A look at electron affinity, band gap and ionisation energy in films that contain arsenic

None of the numbers below were measured. The electron affinity, band gap and ionisation energy of these 7 films that contain arsenic were calculated with WC in SIESTA. For the geometry, an earlier relaxation with PBEsol was used.

| crystal | crystal structure | film | electron affinity (eV) | band gap (eV) | ionisation energy (eV) |
|---|---|---|---|---|---|
| AlIn2As3(010) | Imm2 | 6.3 Å | 4.524 | 0.43 | 5.0 |
| InAs(110) | – | 9 Å, As at the surface | 3.939 | 0.96 | 4.9 |
| AlAs(11-20) | wurtzite | 12.0 Å | 3.784 | 1.58 | 5.4 |
| Ga3AlAs4(11-20) | P3m1 | 4.0 Å | 3.655 | 1.88 | 5.5 |
| GaIn4As5(11-20) | R3m | 4.2 Å | 3.507 | 1.63 | 5.1 |
| In3SbAsP(010) | Cm | 4.4 Å | 3.432 | 1.58 | 5.0 |
| NaSrAs(10-10) | P-62m | 13.5 Å | 1.470 | 0.69 | 2.2 |

Of all the crystals here, Ga3AlAs4(11-20) has the highest ionisation energy (5.5 eV) and NaSrAs(10-10) the lowest (2.2 eV). The band gap generally follows the ionisation energy. Crystals with a higher ionisation energy mostly show a larger band gap, even if not all of them do. AlIn2As3(010) and InAs(110) go against this trend. AlIn2As3(010) has the higher ionisation energy (5.0 eV against 4.9 eV), yet its band gap is smaller, at 0.43 eV against 0.96 eV. Split the table in two. The 3 crystals that contain aluminium average 5.3 eV in ionisation energy, the others 4.3 eV.